# Electron mean free path at 300 K, minimum optical phonon frequency, c-axis phonon-limited resistivity at 300 K and volume per atom for a set of crystals of space group P4/mmm

Listed here are 9 crystals of space group P4/mmm together with their electron mean free path at 300 K, minimum optical phonon frequency, c-axis phonon-limited resistivity at 300 K and volume per atom, each obtained from a PBEsol calculation in the unnamed code.

```
crystal    electron mean free path at 300 K (nm)  min. optical phonon at Γ (cm⁻¹)  c-axis phonon-limited resistivity at 300 K (μΩ cm)  volume per atom (Å³)
Zr2HfTiN4                                      4                           165.88                                                17.0                11.172
Al4CuRh5                                      25                            75.97                                                10.9                13.004
Al3PtRu2                                      16                            89.03                                                12.2                13.461
InNi2Au                                       20                           101.42                                                 8.3                14.148
NiPdSi4                                        8                           106.24                                                17.1                14.421
TiAl5Cu                                        5                           159.37                                                27.8                15.573
TiTaAl6                                       17                           139.95                                                19.3                15.576
Ta3AlRu2                                       4                            72.70                                               127.9                15.988
In4NiAu                                       18                            76.00                                                 7.3                21.112
```

- Of all entries, In4NiAu has the lowest c-axis phonon-limited resistivity at 300 K at 7.3 μΩ cm, and Ta3AlRu2 the highest at 127.9 μΩ cm.
- Taken as a whole, the table shows a tendency for the c-axis phonon-limited resistivity at 300 K to be lower in crystals whose electron mean free path at 300 K is longer.
- For Al4CuRh5 (electron mean free path at 300 K 25 nm, c-axis phonon-limited resistivity at 300 K 10.9 μΩ cm) and In4NiAu (electron mean free path at 300 K 18 nm, c-axis phonon-limited resistivity at 300 K 7.3 μΩ cm), the tendency fails: the longer electron mean free path at 300 K belongs to Al4CuRh5, yet its c-axis phonon-limited resistivity at 300 K is higher.